**Computed maximum atomic spin moment and volume per atom for crystals of space group Pmmm**

Below are 12 crystals of space group Pmmm, each with its maximum atomic spin moment and volume per atom as calculated with PBE in GPAW.

```
crystal    max. spin moment of an atom (μB)  volume per atom (Å³)
MnCdTe2                                 4.1                 26.39
TaNbV2O8                                1.6                 11.24
Ni3Cu                                   0.6                 11.14
Fe2CoAg                                 2.7                 13.33
MnCoPd2                                 3.6                 14.11
CoNiPt2                                 2.0                 13.46
MnZnPd2                                 3.8                 14.72
Fe2NiPt                                 2.8                 12.78
MnNi3                                   3.2                 11.47
MnFeNiPd                                3.4                 13.13
Fe3Ni3Si2                               2.1                 11.16
NbCoNiRu                                0.8                 13.12
```

Where the maximum atomic spin moment is larger, the volume per atom is mostly larger too. The tendency does not hold between MnNi3 and CoNiPt2: the maximum atomic spin moment is 3.2 μB for MnNi3 and 2.0 μB for CoNiPt2, but the volume per atom is 11.47 Å³ for MnNi3 and 13.46 Å³ for CoNiPt2, so MnNi3 has the smaller volume per atom. The 5 crystals that contain manganese have a mean maximum atomic spin moment of 3.6 μB, the others a mean of 1.8 μB. Of all entries, MnCdTe2 reaches the largest maximum atomic spin moment (4.1 μB), while Ni3Cu shows the smallest (0.6 μB).